# Computed band gap, formation energy and volume per atom across crystals that contain scandium

Here are 7 crystals that contain scandium, with their band gap, formation energy and volume per atom as calculated with r2SCAN+rVV10 using the unnamed plane-wave code. Of all the numbers in the table, only the mean atomic mass is fixed by the formula instead of calculated.

| crystal | structure | band gap (eV) | formation energy (eV/atom) | volume per atom (Å³) | mean atomic mass (u) |
|---|---|---|---|---|---|
| ScB2N3 | P-6m2 | 0.000 | -0.41 | 9.95 | 18 |
| ScPO4 | I4_1/amd | 5.239 | -3.23 | 10.40 | 23 |
| ScAl3C3 | P6_3/mmc | 0.272 | -0.54 | 11.54 | 23 |
| ScGa3C3 | P6_3/mmc | 0.603 | -0.07 | 11.99 | 41 |
| ScIn3C3 | P6_3/mmc | 0.627 | 0.38 | 15.32 | 61 |
| ScTl3C3 | P6_3/mmc | 0.000 | 0.96 | 16.79 | 99 |
| Sc3O | P6_322 | 0.000 | -1.61 | 17.74 | 38 |

Sc3O tops the list for volume per atom with 17.74 Å³, while ScB2N3 comes last with 9.95 Å³. By and large, the higher the mean atomic mass, the larger the volume per atom. Not every pair fits. With a mean atomic mass of 61 u, ScIn3C3 is ahead of Sc3O at 38 u, but its volume per atom of 15.32 Å³ is smaller than the 17.74 Å³ of Sc3O. Consider ScAl3C3 11.54 Å³, ScGa3C3 11.99 Å³, ScIn3C3 15.32 Å³, ScTl3C3 16.79 Å³. Each step replaces one element by the one below it in the periodic table, and each step raises the volume per atom.